Table of elastic constant C44 and lattice parameter c for crystals with the rutile structure

This table contains 9 crystals with the rutile structure. Their elastic constant C44 and lattice parameter c were not taken from experiment but calculated with PET-OMAD-S in UPET.

| crystal | C44 (GPa) | c (Å) |
|---|---|---|
| SnO2 | 87.45 | 3.21 |
| WO2 | 127.40 | 2.67 |
| IrO2 | 113.85 | 3.15 |
| RhO2 | 118.25 | 3.08 |
| MgH2 | 32.37 | 3.01 |
| RuO2 | 103.29 | 3.10 |
| GeO2 | 145.65 | 2.88 |
| OsO2 | 90.65 | 3.18 |
| K2O | 12.73 | 4.18 |

Crystals with a larger lattice parameter c tend to have a lower elastic constant C44. Against this tendency, the elastic constant C44 of IrO2 (113.85 GPa) is higher than that of MgH2 (32.37 GPa), even though the lattice parameter c of IrO2 (3.15 Å) is larger than that of MgH2 (3.01 Å). Of all entries, GeO2 has the highest elastic constant C44, at 145.65 GPa, and K2O the lowest, at 12.73 GPa.